### On the volume per atom and density of crystals of space group C2/m

For 14 crystals of space group C2/m, the table gives the volume per atom and density. The values come from calculations with PET-OMat-S, carried out in UPET 0.3.1.

```
crystal,volume per atom (Å³),density (g/cm³)
Nb6C5,12.426,7.5
Ga3AlN4,9.434,6.4
Sn6Te2Se3S,28.974,5.9
W7Mo,16.123,17.8
Y2C3N6,12.987,3.5
La2MnSnO6,13.951,6.5
MnCo,11.521,8.2
Ta2Nb3P5,16.501,8.0
Ti2Ta4NbVB8,11.743,9.3
MgAl3B8,8.715,3.0
HfNb2WO8,12.572,7.4
Zr3HfN4,12.021,8.8
TiSiGe,15.367,5.4
LiN3,11.117,1.8
```

The volume per atom does not follow the density in any evident way. The density of a crystal is its mean atomic mass divided by its volume per atom. With the mass in u and the volume in Å³, multiplying by 1.6605 gives the density in g/cm³.